# Effective hole mass and effective electron mass of crystals of space group P3m1

Listed here are 6 crystals of space group P3m1 with their effective hole mass and effective electron mass, as calculated with mBJ in VASP. Before these calculations I relaxed the crystal structures with a different method, LDA. I did not calculate the mean atomic mass: it follows from the formula alone.

```
crystal,mean atomic mass (u),hole mass (mₑ),electron mass (mₑ)
Hg3SeS2,124.1,0.15,0.055
Zn3Te2Se,88.4,0.33,0.213
Mg3Te2Se,67.8,0.60,0.279
ScAlInN3,38.1,0.79,0.692
LuScO3,53.6,0.99,1.206
MgZnO2,30.4,1.50,0.434
```

No crystal here exceeds the effective electron mass of LuScO3, which is 1.206 mₑ, and none falls below that of Hg3SeS2, which is 0.055 mₑ. I see a general tendency for the effective hole mass to be larger in crystals whose effective electron mass is larger. The effective hole mass of ScAlInN3 is smaller than that of MgZnO2 (0.79 mₑ against 1.50 mₑ), even though ScAlInN3 has the larger effective electron mass (0.692 mₑ against 0.434 mₑ). I compared the 3 crystals that contain selenium with the remainder. Their mean effective electron mass is 0.182 mₑ, that of the others 0.777 mₑ.